Below are the density and mean nearest-neighbour distance of 13 crystals of space group P-3m1. These were computed, not measured. We used r2SCAN as run in VASP 6.6.1. We did not calculate the mean atomic mass. We read it off the chemical formula.

```
crystal      mean atomic mass (u)  density (g/cm³)  mean nearest-neighbour distance (Å)
Pb6SeS5                     123.5             7.57                                 3.00
Ca2MgSe3                     56.9             3.90                                 2.87
In6Au2Sn                    133.5             8.56                                 2.87
Mg2Cd4Se3S3                  69.3             5.54                                 2.74
GeSn2                       103.3             5.53                                 2.67
IrRu3                       123.9            14.97                                 2.64
Al2Cu                        39.2             4.56                                 2.55
Zr8Al4CN3                    55.7             5.56                                 2.45
Si5Ge                        35.5             2.87                                 2.36
HfW2N3                       98.0            15.29                                 2.19
Ba2CaTi3O9                   40.2             5.40                                 2.14
Li2PtC2                      46.6             5.82                                 1.81
SiCO4                        17.3             2.11                                 1.45
```

Mean atomic mass and mean nearest-neighbour distance tended to rise together. A higher mean atomic mass usually came with a larger mean nearest-neighbour distance. An exception appeared with IrRu3. Its mean atomic mass of 123.9 u exceeded the 56.9 u of Ca2MgSe3. Its mean nearest-neighbour distance of 2.64 Å was nonetheless smaller than that of Ca2MgSe3, which was 2.87 Å. HfW2N3 and Al2Cu also broke the trend. The mean atomic mass of HfW2N3 was 98.0 u, and that of Al2Cu was 39.2 u. So HfW2N3 had the higher mean atomic mass. Even so, its mean nearest-neighbour distance of 2.19 Å was smaller than the 2.55 Å of Al2Cu. The mean nearest-neighbour distance was largest for Pb6SeS5 (3.00 Å) and smallest for SiCO4 (1.45 Å).